Computed band gap and surface energy for films that contain zinc

Calculated band gap and surface energy for 8 films that contain zinc follow. Method: PBEsol, program: unnamed code.

```
crystal            crystal structure    film  band gap (eV)  surface energy (J/m²)
NaScZn4N4(100)                  P2/m  17.3 Å           0.86                  0.774
MgZn2Te3(100)                   Imm2   6.5 Å           1.69                  0.353
ZnBe2CdTe3Se(010)                 Cm   4.1 Å           2.64                  0.304
Zn3Ru(100)                    I4/mmm   7.4 Å           0.00                  1.909
ZnCdO2(110)                   P4/mmm   6.8 Å           0.00                  0.537
ZnHgTeSe(11-20)                  R3m   8.6 Å           0.93                  0.250
ZnHgSe2(100)                  Pna2_1   3.6 Å           1.44                  0.226
LaMg2Zn2(100)                 I4/mmm   4.3 Å           0.00                  0.989
```

Mean band gap: 1.75 eV for the 3 crystals that contain tellurium, 0.46 eV for the rest. Surface energy and band gap tend to move in opposite directions: where surface energy is higher, band gap is usually smaller. An exception: MgZn2Te3(100) has a higher surface energy than ZnHgTeSe(11-20) (0.353 J/m², 0.250 J/m²), while its band gap of 1.69 eV is larger than the 0.93 eV of ZnHgTeSe(11-20).